We calculate the density of states at the Fermi level and mean nearest-neighbour distance of 7 crystals with the rock-salt structure. We use r2SCAN and run the calculations in the unnamed code. The table below shows the results.

| crystal | DOS at the Fermi level (states/eV per atom) | mean nearest-neighbour distance (Å) |
|---|---|---|
| AlP | 0.30 | 2.52 |
| TiSi | 0.22 | 2.54 |
| SiGe | 0.43 | 2.60 |
| NbN | 0.46 | 2.21 |
| ScAs | 0.11 | 2.74 |
| VSi | 0.92 | 2.43 |
| MoN | 0.86 | 2.16 |

ScAs has the largest mean nearest-neighbour distance in the table, at 2.74 Å. MoN has the smallest, at 2.16 Å. Crystals with a higher density of states at the Fermi level mostly have a smaller mean nearest-neighbour distance. An exception is SiGe against AlP. Its density of states at the Fermi level is higher (0.43 states/eV per atom against 0.30 states/eV per atom), yet its mean nearest-neighbour distance is larger (2.60 Å against 2.52 Å).